Calculated effective hole mass, lattice parameter a and effective electron mass of crystals of space group I-4

For 11 crystals of space group I-4, the effective hole mass, lattice parameter a and effective electron mass were calculated with r2SCAN+D3(BJ) in the unnamed code. The values are collected in the following table.

```json
[
  {"crystal": "Zr2SiGeO8", "hole mass (mₑ)": 1.55, "a (Å)": 4.80, "electron mass (mₑ)": 2.38},
  {"crystal": "Cd2SiGeN4", "hole mass (mₑ)": 1.09, "a (Å)": 4.85, "electron mass (mₑ)": 0.23},
  {"crystal": "Sc2TaVO8", "hole mass (mₑ)": 2.20, "a (Å)": 4.92, "electron mass (mₑ)": 3.42},
  {"crystal": "Ca2SiGeN4", "hole mass (mₑ)": 1.05, "a (Å)": 5.32, "electron mass (mₑ)": 0.37},
  {"crystal": "CuAu2PS4", "hole mass (mₑ)": 0.70, "a (Å)": 5.51, "electron mass (mₑ)": 0.15},
  {"crystal": "GaAg2BS4", "hole mass (mₑ)": 0.83, "a (Å)": 5.59, "electron mass (mₑ)": 0.22},
  {"crystal": "CuAg2PS4", "hole mass (mₑ)": 0.87, "a (Å)": 5.62, "electron mass (mₑ)": 0.23},
  {"crystal": "Zn2GeSnAs4", "hole mass (mₑ)": 0.09, "a (Å)": 5.74, "electron mass (mₑ)": 0.04},
  {"crystal": "LiIn2AgS4", "hole mass (mₑ)": 0.56, "a (Å)": 5.77, "electron mass (mₑ)": 0.23},
  {"crystal": "LiIn2AgSe4", "hole mass (mₑ)": 0.41, "a (Å)": 6.03, "electron mass (mₑ)": 0.16},
  {"crystal": "LiIn2AgTe4", "hole mass (mₑ)": 0.30, "a (Å)": 6.46, "electron mass (mₑ)": 0.15}
]
```

With 3.42 mₑ, the effective electron mass of Sc2TaVO8 is the largest in the table. That of Zn2GeSnAs4, 0.04 mₑ, is the smallest. The effective hole mass and the effective electron mass tend to rise together: where the effective hole mass is larger, the effective electron mass is mostly larger too. One counterexample is GaAg2BS4, whose effective hole mass of 0.83 mₑ is larger than that of LiIn2AgS4 (0.56 mₑ). Its effective electron mass of 0.22 mₑ is nevertheless smaller than the 0.23 mₑ found for LiIn2AgS4. The effective electron mass falls steadily along the series LiIn2AgS4 0.23 mₑ, LiIn2AgSe4 0.16 mₑ, LiIn2AgTe4 0.15 mₑ, in which one element descends its group of the periodic table. Calculations of this kind do not show whether all of these crystals can be made, and some of them exist only on paper.